## Calculated substitution energy, change in volume per atom and density of states near the Fermi level of point defects in crystals that contain selenium

Here you'll find 12 point defects in crystals that contain selenium. For each, the substitution energy, change in volume per atom and density of states near the Fermi level were calculated with rev-vdW-DF2 in VASP.

| crystal | crystal structure | defect | substitution energy (eV) | change in volume (%) | DOS within 0.4 eV of the Fermi level (states/eV per atom) |
|---|---|---|---|---|---|
| ZrPt2Se6 | P-3m1 | Ta-doped, cell of 36 atoms | 1.99 | -0.48 | 0.267 |
| NbSe2 | P-6m2 | As-doped, cell of 36 atoms | 1.56 | -0.31 | 0.752 |
| MoSnSe4 | P-6m2 | P-doped, cell of 24 atoms | 0.91 | -2.20 | 0.351 |
| Pt4Se5S3 | P3m1 | I-doped, cell of 36 atoms | 0.79 | 3.78 | 0.314 |
| Pt3Se4S2 | P3m1 | Cl-doped, cell of 36 atoms | 0.38 | 0.99 | 0.282 |
| TaPtSe4 | P-3m1 | Fe-doped, cell of 24 atoms | 0.24 | -2.44 | 0.492 |
| Pt3TeSe5 | P3m1 | Ga-doped, cell of 36 atoms | -0.41 | 0.40 | 0.270 |
| TaMoSe4 | P-6m2 | S-doped, cell of 24 atoms | -0.43 | -0.79 | 0.365 |
| HfReSe2S2 | P-6m2 | Br-doped, +2.4% biaxial strain in the (0001) plane, cell of 24 atoms | -0.63 | 0.51 | 0.465 |
| WSnSe4 | P-6m2 | Ta-doped, cell of 24 atoms | -1.23 | -0.25 | 0.376 |
| ZrHfTeSe3 | P3m1 | S-doped, cell of 24 atoms | -1.33 | -1.30 | 0.176 |
| PtSe2 | CdI2 type | Ti-doped, cell of 27 atoms | -1.56 | 1.82 | 0.286 |

Sorting by substitution energy doesn't bring the change in volume per atom into any clear order here. The change in volume per atom ranges from -2.44 % for Fe-doped TaPtSe4 up to 3.78 % for I-doped Pt4Se5S3. On average, the change in volume per atom is 1.76 % for the 3 crystals that contain sulfur and -0.62 % for the rest.

Each defect is neutral, and its energy assumes atoms are exchanged with the pure elements.